The table below lists the gap between filled and empty levels, change in volume per atom and distance to the site's neighbours of 12 sulfur-doped crystals, calculated with r2SCAN+rVV10 in the unnamed plane-wave code.

```
crystal      crystal structure                                                              defect  gap between filled and empty levels (eV)  change in volume (%)  mean distance to neighbours (Å)
Ge                    P6_3/mmc                                           S-doped, cell of 32 atoms                                      0.00                  0.96                            2.539
GaAlAs2                 Pmn2_1                                           S-doped, cell of 32 atoms                                      0.00                 −0.16                            2.454
PbI2                      P3m1                                           S-doped, cell of 36 atoms                                      0.00                 −1.85                            2.778
Si                        Cmcm                                           S-doped, cell of 60 atoms                                      0.00                  0.01                            2.448
Si2Ge3SnN8                  Pm                                           S-doped, cell of 28 atoms                                      0.00                  4.36                            2.283
C                         R-3m                                           S-doped, cell of 52 atoms                                      0.03                  4.22                            1.720
GeSb2Te2Se2                R3m                                           S-doped, cell of 28 atoms                                      0.14                 −0.57                            2.971
LiCl                      Immm  S-doped, +1.5% biaxial strain in the (110) plane, cell of 54 atoms                                      0.91                 −0.33                            2.581
Ba2In2O5                  Ima2                                           S-doped, cell of 36 atoms                                      1.28                  3.41                            2.419
YVO4                    I4_1/a                                           S-doped, cell of 24 atoms                                      1.87                  4.64                            2.140
TiAl2O5                   Cmcm                                           S-doped, cell of 48 atoms                                      2.72                  4.31                            2.246
Ba2ZrO4                 I4/mmm                                           S-doped, cell of 35 atoms                                      3.29                  4.07                            2.460
```

At 4.64 %, the change in volume per atom of S-doped YVO4 is the largest in the set. At the other end, S-doped PbI2 has a change in volume per atom of −1.85 %. There is a broad tendency for a larger change in volume per atom to go with a smaller distance to the site's neighbours.

For S-doped Ge and S-doped GaAlAs2 the pattern is reversed: S-doped Ge has the larger change in volume per atom (0.96 % vs −0.16 %) but the larger distance to the site's neighbours (2.539 Å vs 2.454 Å). The 4 crystals that contain oxygen have a mean change in volume per atom of 4.11 %, compared with 0.83 % for the rest.